Calculated degree of spin polarisation near the Fermi level, density of states near the Fermi level and maximum atomic spin moment of crystals that contain zirconium

The table lists the calculated degree of spin polarisation near the Fermi level, density of states near the Fermi level and maximum atomic spin moment of 6 crystals that contain zirconium, obtained with PBE in GPAW 26.7.0. Mean atomic mass is fixed by the formula and needs no calculation.

```
crystal            degree of spin polarisation (%)  mean atomic mass (u)  DOS within 0.2 eV of the Fermi level (states/eV per atom)  max. spin moment of an atom (μB)
Ca2ZrFeO6 (Fm-3m)                              100                  32.3                                                       0.35                             1.690
ZrFePb2O6 (Fm-3m)                              100                  65.7                                                       0.38                             1.635
ZrTiFe2H2 (Amm2)                                18                  42.1                                                       0.77                             0.394
Zr3VN4 (Cmmm)                                   11                  47.6                                                       0.39                             1.473
ZrHfCrN3 (P3m1)                                  6                  60.6                                                       0.33                             2.033
Zr2FeB2 (P4/mbm)                                 1                  52.0                                                       0.36                             0.487
```

The density of states near the Fermi level ranges from 0.33 states/eV per atom for ZrHfCrN3 to 0.77 states/eV per atom for ZrTiFe2H2. Density of states near the Fermi level and maximum atomic spin moment tend to move in opposite directions, a higher density of states near the Fermi level mostly going with a smaller maximum atomic spin moment. ZrFePb2O6 departs from this: its density of states near the Fermi level is higher than that of Zr2FeB2 (0.38 states/eV per atom against 0.36 states/eV per atom), yet its maximum atomic spin moment is larger (1.635 μB against 0.487 μB).